Calculations with r2SCAN+D3(BJ) in the unnamed plane-wave code were made for 13 point defects in crystals that contain zinc, and the maximum gap near the Fermi level and defect formation energy obtained from them are listed below.

| crystal | crystal structure | defect | max. gap near the Fermi level (eV) | defect formation energy (eV) |
|---|---|---|---|---|
| Zn3CdHg3Te7 | R3m | Hg-on-Zn antisite (site 3 of 3), cell of 42 atoms | 0.4 | 0.6 |
| Zn4CdTeSe4 | R3m | Li interstitial, cell of 31 atoms | 0.6 | 0.2 |
| Zn3CdO4 | P3m1 | Zn-on-Cd antisite (site 2 of 2), cell of 48 atoms | 0.6 | −1.2 |
| ZnHg2Te3 | C2 | Hg vacancy, −2% biaxial strain in the (100) plane, cell of 23 atoms | 0.6 | 1.3 |
| Zn2SiGeAs4 | I-4 | Si-on-Ge antisite, cell of 40 atoms | 1.1 | −0.2 |
| Zn2SeS | P3m1 | Zn interstitial, cell of 37 atoms | 1.2 | 3.1 |
| Mg2Zn3TeSe4 | R3m | Te-on-Se antisite (site 4 of 4), cell of 40 atoms | 1.2 | 1.1 |
| MgZnCd2S4 | P3m1 | S vacancy (next to 1 Mg and 3 Zn), cell of 31 atoms | 1.6 | 4.5 |
| Zn7CdS8 | P3m1 | S vacancy (site 8 of 8), cell of 47 atoms | 1.7 | 3.8 |
| ZnCdC2O6 | R-3 | C vacancy, cell of 39 atoms | 1.9 | 10.1 |
| ScZnInO4 | R3m | In-on-Zn antisite, cell of 49 atoms | 2.3 | 0.8 |
| MgZnO2 | P3m1 | Zn vacancy, +2% biaxial strain in the (0001) plane, cell of 35 atoms | 2.4 | 6.3 |
| Zn4SeS3 | Amm2 | Se vacancy, cell of 47 atoms | 2.6 | 3.7 |

Crystals with a larger maximum gap near the Fermi level tended to have a higher defect formation energy as well. This did not hold for the In-on-Zn antisite in ScZnInO4 and the Zn interstitial in Zn2SeS. The maximum gap near the Fermi level of the In-on-Zn antisite in ScZnInO4 was larger (2.3 eV against 1.2 eV), while its defect formation energy was lower (0.8 eV against 3.1 eV). The defect formation energy ranged from −1.2 eV for the Zn-on-Cd antisite in Zn3CdO4 to 10.1 eV for the C vacancy in ZnCdC2O6. The defect energies referred to neutral defects and to atoms exchanged with the pure elements.